Using the chgnet package at the CHGNet 0.3.0+D3(BJ) level, we calculated the mean nearest-neighbour distance and energy above the bulk of 15 single layers. The values are listed below.

```
crystal  mean nearest-neighbour distance (Å)  energy above the bulk (J/m²)
PbI2                                   3.245                          0.19
Bi2Te3                                 3.106                          0.37
BiSbTe3                                3.039                          0.37
BiSbSe3                                2.795                          0.47
InSe                                   2.677                          0.37
HfSe2                                  2.671                          0.44
SnSeS                                  2.626                          0.39
WTeSe                                  2.619                          0.61
ZrHfS4                                 2.549                          0.35
MoSe2                                  2.534                          0.53
GaInSe2                                2.481                          0.38
GaInS2                                 2.455                          0.37
ZrIN                                   2.408                          0.29
SnO                                    2.146                          0.34
ZnWO4                                  1.883                          0.41
```

The highest energy above the bulk here is that of WTeSe, 0.61 J/m², and the lowest is found for PbI2, 0.19 J/m². No clear trend links the energy above the bulk to the mean nearest-neighbour distance in these results. The 7 crystals that contain selenium have a mean energy above the bulk of 0.46 J/m², compared with 0.34 J/m² for the others.